The table below lists the maximum zone-centre phonon frequency without LO shift, minimum optical phonon frequency and band gap of 8 crystals of three elements, all calculated with r2SCAN in VASP 6.6.1.

| crystal | structure | max. phonon at Γ, no LO shift (cm⁻¹) | min. optical phonon at Γ (cm⁻¹) | band gap (eV) |
|---|---|---|---|---|
| YbPd2Pb2 | I4/mmm | 164.2 | -60.34 | 0.00 |
| ScNbO4 | P2/c | 820.7 | 140.31 | 3.98 |
| SnBrCl | Cmmm | 210.3 | -49.92 | 1.87 |
| YInPd | half-Heusler | 154.4 | 109.07 | 0.00 |
| HfSnTe4 | Imma | 169.7 | 19.42 | 0.00 |
| HfAlAu | half-Heusler | 257.5 | 163.17 | 0.82 |
| PbSnS2 | P4/mmm | 126.2 | -125.91 | 0.00 |
| InBN2 | R3m | 1162.5 | 82.68 | 1.18 |

In most cases, a crystal with a higher maximum zone-centre phonon frequency without LO shift than another also has a larger band gap. An example of an exception is provided by HfAlAu and SnBrCl. The maximum zone-centre phonon frequency without LO shift is higher for HfAlAu (257.5 cm⁻¹) than for SnBrCl (210.3 cm⁻¹), but the band gap is smaller for HfAlAu, at 0.82 eV against 1.87 eV. When reading the phonon frequencies in this table, it helps to recall that a negative value marks an imaginary frequency. This tells us that the structure would not remain stable in this form.